Calculation setup: SevenNet-l3i5, code SevenNet. The table gives formation energy and mean nearest-neighbour distance for 8 crystals that contain copper. The mean atomic mass is not a calculated result. It follows directly from the formula.

```
crystal             formation energy (eV/atom)  mean nearest-neighbour distance (Å)  mean atomic mass (u)
NbFeCo3Cu3 (P-4m2)                      0.0422                                 2.52                  64.5
Ta2CuO6 (Cmmm)                         -2.2445                                 1.97                  57.9
Cu2Pd (P-3m1)                          -0.0538                                 2.57                  77.8
CuSbTe2 (R3m)                           0.0169                                 2.69                 110.1
CuSO4 (Pmn2_1)                         -0.9934                                 1.57                  26.6
LiCu2P2 (I4/mmm)                       -0.3178                                 2.38                  39.2
ScCuF4 (R-3m)                          -2.8448                                 2.16                  30.7
CuSiO3 (Pmn2_1)                        -1.6710                                 1.67                  27.9
```

- The formation energy of NbFeCo3Cu3 is the highest in the set (0.0422 eV/atom), and that of ScCuF4 is the lowest (-2.8448 eV/atom).
- As a rule, mean nearest-neighbour distance and formation energy go up together here: a larger mean nearest-neighbour distance mostly comes with a higher formation energy.
- Compare ScCuF4 with CuSO4: mean nearest-neighbour distance 2.16 Å against 1.57 Å, so ScCuF4 has the larger mean nearest-neighbour distance. Its formation energy, -2.8448 eV/atom, is still lower than the -0.9934 eV/atom of CuSO4.